**Table of band gap and volume per atom for crystals of space group R3m that contain oxygen**

I ran PBEsol calculations in GPAW 26.7.0 for 8 crystals of space group R3m that contain oxygen, and the table collects their band gap and volume per atom.

```
crystal    band gap (eV)  volume per atom (Å³)
InCuO3               0.0                  11.3
NiPO3                0.0                  11.4
Al2CO                0.0                  11.5
Na2TaNbO6            2.3                  12.3
CaSnO2               1.8                  16.7
RbBrO3               3.6                  17.8
Si3SnO8              3.3                  19.7
GeSn3O8              1.6                  26.6
```

As a rule, the larger the volume per atom, the larger the band gap, although the trend is not strict. One exception is GeSn3O8: its volume per atom is larger than that of Na2TaNbO6 (26.6 Å³ against 12.3 Å³), yet its band gap is smaller (1.6 eV against 2.3 eV).

I expect the PBEsol band gaps to be on the small side, since PBEsol usually gives smaller gaps than measurement.